The table lists the density and volume per atom of 14 crystals of space group Pm, as calculated with PET-OMAD-S in UPET. Not all of the crystals considered here are necessarily accessible, since calculations of this kind do not decide that, and some exist only on paper.

```
crystal      density (g/cm³)  volume per atom (Å³)
Al2InBN4                 4.7                10.412
Si5GeN8                  3.6                10.786
HfSi3Ge2N8               5.2                11.946
Ta2NbPO10                5.9                12.898
Ni2PtRuSi4               8.4                13.063
TiNbMo2Si8               5.6                13.880
Ni2Ir2SiGe3             11.2                13.910
Ti5Ir6Mo                14.1                14.632
ZrNbRu2Si2               8.2                15.014
WMoSn2O10                5.1                15.860
Ge3SnS4                  4.6                20.761
BaSr3Br2N2               4.9                24.953
Cd8TeSe3S4               5.3                27.061
Mg4Te2SeS                3.4                28.404
```

The volume per atom is largest for Mg4Te2SeS, at 28.404 Å³, and smallest for Al2InBN4, at 10.412 Å³. Knowing the density of a crystal in this table gives no clear indication of its volume per atom.

The density of a crystal is obtained as the mean atomic mass divided by the volume per atom. In units of u and Å³ the result must be multiplied by 1.6605 to give g/cm³. For the 3 crystals that contain sulfur, the volume per atom averages 25.409 Å³. The other crystals average 14.305 Å³.